Crystals of space group R-3c, calculated density, band gap and volume per atom

Calculations with WC in SIESTA were performed for 9 crystals of space group R-3c, and the resulting density, band gap and volume per atom are collected in the table below.

| crystal | density (g/cm³) | band gap (eV) | volume per atom (Å³) |
|---|---|---|---|
| Al2O3 | 3.925 | 5.9 | 8.628 |
| LaAlO3 | 6.533 | 3.8 | 10.872 |
| ScGaO3 | 4.695 | 3.0 | 11.506 |
| Al2S3 | 2.865 | 2.4 | 17.402 |
| In2O3 | 7.067 | 0.9 | 13.047 |
| In2S3 | 4.826 | 0.3 | 22.423 |
| CuPd2Sn3 | 8.894 | 0.0 | 19.683 |
| Ag2F3 | 5.926 | 0.0 | 15.284 |
| CuAu2Sn3 | 10.478 | 0.0 | 21.489 |

Crystals with a larger volume per atom mostly have a smaller band gap. This does not hold for In2S3 and CuPd2Sn3. The volume per atom of In2S3 is larger (22.423 Å³ against 19.683 Å³), but its band gap is larger (0.3 eV against 0.0 eV). Averaged over the 3 crystals that contain aluminium, the band gap is 4.0 eV, and averaged over the others, 0.7 eV.